The table below lists mean nearest-neighbour distance, minimum direct gap and energy above the bulk for 19 single layers that contain bromine, all calculated with PBE+D3(BJ) in VASP.

\begin{tabular}{lrrr}
\hline
crystal & mean nearest-neighbour distance (Å) & minimum direct gap (eV) & energy above the bulk (J/m²) \\
\hline
SrPbI2Br2 & 3.12 & 3.2 & 0.160 \\
BiBr3 & 2.89 & 3.1 & 0.173 \\
BiSbBr6 & 2.84 & 2.7 & 0.180 \\
Mg2Br3Cl & 2.60 & 4.9 & 0.196 \\
Mg4I5Br3 & 2.78 & 3.7 & 0.203 \\
Bi2Sb2As3Br3 & 2.69 & 0.5 & 0.211 \\
CdIBr & 2.88 & 2.6 & 0.215 \\
AgSbBr4 & 2.82 & 1.4 & 0.215 \\
LiCuBr2 & 2.49 & 2.4 & 0.287 \\
Zr2BrN2Cl & 2.36 & 2.1 & 0.295 \\
Hf2BrN2Cl & 2.34 & 2.5 & 0.302 \\
As4P3Br3 & 2.50 & 0.9 & 0.319 \\
Ti2BrN2F & 2.10 & 0.6 & 0.327 \\
NbInP2Br2 & 2.53 & 0.7 & 0.335 \\
NbAlAs2Br2 & 2.53 & 0.8 & 0.362 \\
ZrAsBr & 2.69 & 1.8 & 0.399 \\
Sb4AsTe4Br & 2.91 & 0.9 & 0.425 \\
InSb2Se4Br & 2.71 & 1.3 & 0.467 \\
MoPBr & 2.51 & 0.3 & 0.956 \\
\hline
\end{tabular}

The energy above the bulk and the minimum direct gap mostly move in opposite directions in this table. Against the trend, ZrAsBr combines a higher energy above the bulk than Bi2Sb2As3Br3 (0.399 J/m² versus 0.211 J/m²) with a larger minimum direct gap (1.8 eV versus 0.5 eV). In the comparison of InSb2Se4Br with Ti2BrN2F, too, the tendency does not hold. With 0.467 J/m², InSb2Se4Br has the higher energy above the bulk of the two (Ti2BrN2F: 0.327 J/m²), yet its minimum direct gap of 1.3 eV is larger than the 0.6 eV found for Ti2BrN2F.